Density, volume per atom and formation energy of crystals that contain niobium

For 13 crystals that contain niobium I have put together the density, volume per atom and formation energy below. None of these numbers are measured. They come from PBE+D3(BJ) calculations run in GPAW.

| crystal | density (g/cm³) | volume per atom (Å³) | formation energy (eV/atom) |
|---|---|---|---|
| TiNbS4 (P-6m2) | 4.0 | 18.45 | −1.2302 |
| TaNb3S8 (R3m) | 5.3 | 18.56 | −1.1868 |
| Ta2NbMoS8 (P-6m2) | 6.0 | 18.49 | −1.1290 |
| NbMoS4 (C2/m) | 4.9 | 17.89 | −1.0931 |
| ScNbP2Br2 (Pm) | 4.4 | 22.69 | −0.9281 |
| Nb3ReSe4S4 (P3m1) | 6.5 | 19.40 | −0.8344 |
| HfNbPtSe6 (P3m1) | 7.9 | 21.96 | −0.8105 |
| Ta2NbMoSe8 (P3m1) | 7.8 | 20.89 | −0.7812 |
| TaNbW2Se6S2 (Pm) | 8.2 | 19.91 | −0.7806 |
| NbSnS4 (P2/m) | 4.5 | 20.98 | −0.7769 |
| Nb2TeSe3 (P-6m2) | 7.1 | 21.41 | −0.7553 |
| NbW3Se6S2 (P3m1) | 8.4 | 19.47 | −0.7155 |
| NbSn2Te3Se3 (P3m1) | 6.8 | 25.94 | −0.3036 |

There is a tendency for a larger volume per atom to go with a higher formation energy. It is a tendency, not a strict rule. An example that does not fit is ScNbP2Br2, whose volume per atom of 22.69 Å³ is larger than the 19.47 Å³ of NbW3Se6S2, while its formation energy, at −0.9281 eV/atom, is lower than the −0.7155 eV/atom of NbW3Se6S2. Among the 7 crystals that contain selenium, the formation energy averages −0.7116 eV/atom, while the other crystals average −1.0574 eV/atom. NbSn2Te3Se3 has the highest formation energy in the table, at −0.3036 eV/atom. The lowest formation energy belongs to TiNbS4, at −1.2302 eV/atom.